Crystals that contain bismuth: computed volume per atom and density

Calculations with revPBE in VASP 6.6.1 were carried out for 6 crystals that contain bismuth, and the resulting volume per atom and density are collected in the table. Unlike the other columns, the mean atomic mass is taken from the formula rather than from the calculations.

```
crystal     structure  volume per atom (Å³)  density (g/cm³)  mean atomic mass (u)
TlBi2          P6/mmm                  33.4             10.3                207.45
Na3Bi        P6_3/mmc                  33.1              3.5                 69.49
BiTe             R-3m                  34.6              8.1                168.29
BiS         CsCl type                  23.7              8.5                120.52
BiTe        rock salt                  35.2              7.9                168.29
Cs2AgBiBr6      Fm-3m                  40.3              4.4                106.21
```

The highest density in the table is found for TlBi2 (10.3 g/cm³), and the lowest density for Na3Bi (3.5 g/cm³). Where a crystal has a higher density than another, its mean atomic mass is in most cases higher as well. An exception is found for BiS and BiTe (rock salt): BiS has the higher density of the two (8.5 g/cm³ against 7.9 g/cm³), yet its mean atomic mass is lower (120.52 u against 168.29 u). Density is mean atomic mass divided by volume per atom. The atoms of BiTe (rock salt) are heavier, but each takes up more room (35.2 Å³ compared with 23.7 Å³ for BiS), and this is why BiTe (rock salt) ends up the less dense of the two.